Using LDA as implemented in CP2K 2026.2, we computed the band gap, mean nearest-neighbour distance and density of 7 crystals of three elements, and the table shows them side by side. One column stands apart: the mean atomic mass follows from the composition, not from the calculations.

```
crystal	structure	band gap (eV)	mean nearest-neighbour distance (Å)	density (g/cm³)	mean atomic mass (u)
Mg6SnP	Amm2	0.00	2.82	2.84	37
Ga4SbP3	P-43m	0.34	2.39	4.75	62
Y2GaN3	P3m1	1.04	2.08	5.22	48
Mo2TeS3	P3m1	0.19	2.45	6.17	69
Sn4Se3S	Imma	0.00	2.89	6.18	93
PbCN2	R-3m	0.81	1.57	6.38	62
Zr2CN	P-3m1	0.00	2.29	7.20	52
```

In most rows, band gap and mean nearest-neighbour distance pull in opposite directions: a larger band gap usually comes with a smaller mean nearest-neighbour distance. One pair that goes against it is Mo2TeS3 and Zr2CN. Although Mo2TeS3 has the larger band gap, 0.19 eV compared with 0.00 eV, its mean nearest-neighbour distance of 2.45 Å is larger than the 2.29 Å of Zr2CN. Those that contain nitrogen, 3 in all, reach a mean band gap of 0.62 eV, while the remaining crystals average 0.13 eV. With LDA, crystals usually come out slightly too small, so their densities are slightly too high.